The table below lists minimum optical phonon frequency and Debye temperature for 7 crystals of space group Amm2, calculated with SevenNet-0 in SevenNet.

```
crystal     min. optical phonon at Γ (cm⁻¹)  elastic Debye temperature (K)
SrHf2PbO6                              51.4                         399.94
CaHf2PbO6                              44.5                         378.86
MgZnSi4O10                            119.6                         692.32
BaHf2PbO6                              29.7                         391.36
Ba2ScTaO6                              84.3                         432.04
MnFeNi9Pt                              66.3                         358.43
AuPd5Sn2                               25.4                         155.80
```

Among these crystals the Debye temperature is highest for MgZnSi4O10 (692.32 K) and lowest for AuPd5Sn2 (155.80 K). As a tendency, the crystals whose minimum optical phonon frequency is higher also show a higher Debye temperature. An exception is found in MnFeNi9Pt and BaHf2PbO6: the minimum optical phonon frequency of MnFeNi9Pt is higher (66.3 cm⁻¹ against 29.7 cm⁻¹), but its Debye temperature of 358.43 K is lower than the 391.36 K of BaHf2PbO6. The series CaHf2PbO6 378.86 K, SrHf2PbO6 399.94 K, BaHf2PbO6 391.36 K replaces one element by the next heavier member of its group each time. The Debye temperature does not change in one direction along it. Not all of these crystals are known to be obtainable. Such calculations cannot decide this, and some exist only in calculation.